**Volume per atom, density of states near the Fermi level and band gap for a set of crystals that contain hydrogen**

The volume per atom, density of states near the Fermi level and band gap given here for 16 crystals that contain hydrogen came from PBEsol calculations run in Quantum ESPRESSO.

<table>
<tr><th>crystal</th><th>structure</th><th>volume per atom (Å³)</th><th>DOS within 0.2 eV of the Fermi level (states/eV per atom)</th><th>band gap (eV)</th></tr>
<tr><td>NaAuH2O2</td><td>Pm</td><td>10.8</td><td>0.113</td><td>0.000</td></tr>
<tr><td>Mg2CdH6</td><td>Fm-3m</td><td>9.1</td><td>0.115</td><td>0.000</td></tr>
<tr><td>TaH2</td><td>fluorite</td><td>7.6</td><td>0.359</td><td>0.000</td></tr>
<tr><td>BaGaCuH6</td><td>F-43m</td><td>11.3</td><td>0.125</td><td>0.000</td></tr>
<tr><td>Ag2H</td><td>CdI2 type</td><td>12.1</td><td>0.139</td><td>0.000</td></tr>
<tr><td>InH2F</td><td>P4/mmm</td><td>15.2</td><td>0.069</td><td>0.000</td></tr>
<tr><td>CaCuH3</td><td>cubic perovskite</td><td>9.0</td><td>0.041</td><td>0.000</td></tr>
<tr><td>TiH</td><td>P4_2/mmc</td><td>9.7</td><td>0.568</td><td>0.000</td></tr>
<tr><td>VH</td><td>rock salt</td><td>7.4</td><td>0.772</td><td>0.000</td></tr>
<tr><td>La2HC</td><td>R-3m</td><td>19.0</td><td>0.438</td><td>0.000</td></tr>
<tr><td>ZrH2</td><td>I4/mmm</td><td>8.9</td><td>0.193</td><td>0.000</td></tr>
<tr><td>Hf2HC</td><td>R-3m</td><td>12.0</td><td>0.484</td><td>0.000</td></tr>
<tr><td>TiH2</td><td>rutile</td><td>7.8</td><td>0.311</td><td>0.000</td></tr>
<tr><td>MgNiH2</td><td>P4/mmm</td><td>8.3</td><td>0.172</td><td>0.000</td></tr>
<tr><td>CaScSiH</td><td>P-6m2</td><td>18.5</td><td>0.140</td><td>0.000</td></tr>
<tr><td>CaNiGeH</td><td>P4/nmm</td><td>14.7</td><td>0.359</td><td>0.000</td></tr>
</table>

The largest volume per atom in the table belonged to La2HC (19.0 Å³), the smallest to VH (7.4 Å³). Across these crystals, the volume per atom and the density of states near the Fermi level varied without any clear relation to each other. The 3 crystals that contain calcium had a mean volume per atom of 14.1 Å³, the others one of 10.7 Å³.